For 12 point defects in crystals that contain phosphorus, the distance to the site's neighbours and change in volume per atom given here come from MACE-MPA-0 calculations run in MACE 0.3.16.

| crystal | crystal structure | defect | mean distance to neighbours (Å) | change in volume (%) |
|---|---|---|---|---|
| AlP | wurtzite | O-doped, cell of 36 atoms | 2.1198 | -3.18 |
| AlGa2In3P6 | P31m | Hg-doped, cell of 36 atoms | 2.5524 | -0.15 |
| Mg3P2 | Pn-3m | 12.5% Se | 2.7465 | 1.01 |
| AlGa3P4 | P-43m | Ni-doped, cell of 32 atoms | 2.2239 | -1.48 |
| Ga4B2SbP5 | P3m1 | Hg-doped, cell of 48 atoms | 2.4651 | 1.04 |
| BP | wurtzite | Si-doped, cell of 36 atoms | 2.0193 | 0.42 |
| In5As4P | R3m | 25% Ge | 2.6568 | 0.21 |
| BPO4 | I-4 | V-doped, cell of 30 atoms | 1.7301 | 5.21 |
| Ga4InAs4P | Cm | 12.5% Zn | 2.4520 | 0.23 |
| Ca2P | R-3m | 25% O, −1% biaxial strain in the (0001) plane | 2.5909 | -5.51 |
| AlGaInP3 | P3m1 | Cd-doped, cell of 24 atoms | 2.5441 | -0.24 |
| Al4As3P | Pmm2 | 6.25% Pb | 2.7069 | 1.53 |

- In this set, changes in volume per atom and distances to the site's neighbours vary without any clear connection.
- The changes in volume per atom span -5.51 % (Ca2P with 25% O) to 5.21 % (V-doped BPO4).
- The mean change in volume per atom is 2.22 % for the 3 crystals that contain boron and -0.84 % for all others.